## Point defects in crystals that contain sulfur and their calculated distance to the site's neighbours, substitution energy, maximum gap near the Fermi level and change in volume per atom

For 8 point defects in crystals that contain sulfur we calculated the distance to the site's neighbours, substitution energy, maximum gap near the Fermi level and change in volume per atom with r2SCAN+D3(BJ), using GPAW, and the results are collected in the table below.

| crystal | crystal structure | defect | mean distance to neighbours (Å) | substitution energy (eV) | max. gap near the Fermi level (eV) | change in volume (%) |
|---|---|---|---|---|---|---|
| ZrTiSeS3 | P3m1 | Hf-doped, cell of 24 atoms | 2.526 | 0.0 | 0.3 | -0.122 |
| TiSnSeS3 | P3m1 | Bi-doped, cell of 24 atoms | 2.975 | 2.0 | 0.3 | 2.366 |
| Mo2Se3S | P3m1 | P-doped, cell of 24 atoms | 2.408 | 1.7 | 0.4 | -0.728 |
| TiS3 | P2_1/m | Hf-doped, cell of 32 atoms | 2.596 | -0.9 | 0.6 | 1.480 |
| Sn2SeS3 | P3m1 | P-doped, cell of 24 atoms | 2.611 | 2.0 | 0.7 | -0.659 |
| Hf2Se3S | Pm | Te-doped, cell of 24 atoms | 2.869 | 0.9 | 0.7 | 1.871 |
| Ga3Se2S | P3m1 | Bi-doped, cell of 36 atoms | 2.639 | 2.7 | 1.1 | 1.905 |
| GaS | P6_3/mmc | Al-doped, cell of 32 atoms | 2.338 | -0.5 | 1.9 | 0.054 |

- Bi-doped TiSnSeS3 stands out with the largest change in volume per atom, 2.366 %, whereas the smallest value, -0.728 %, is found for P-doped Mo2Se3S.
- On the whole, crystals with a larger change in volume per atom also tend to have a larger distance to the site's neighbours, although the trend is not without exceptions.
- A counterexample is Al-doped GaS, whose change in volume per atom (0.054 %) is larger than that of P-doped Sn2SeS3 (-0.659 %) but whose distance to the site's neighbours (2.338 Å) is smaller than the value for P-doped Sn2SeS3 (2.611 Å).

Defect energies are given for neutral defects, with the pure elements as the source and sink of atoms.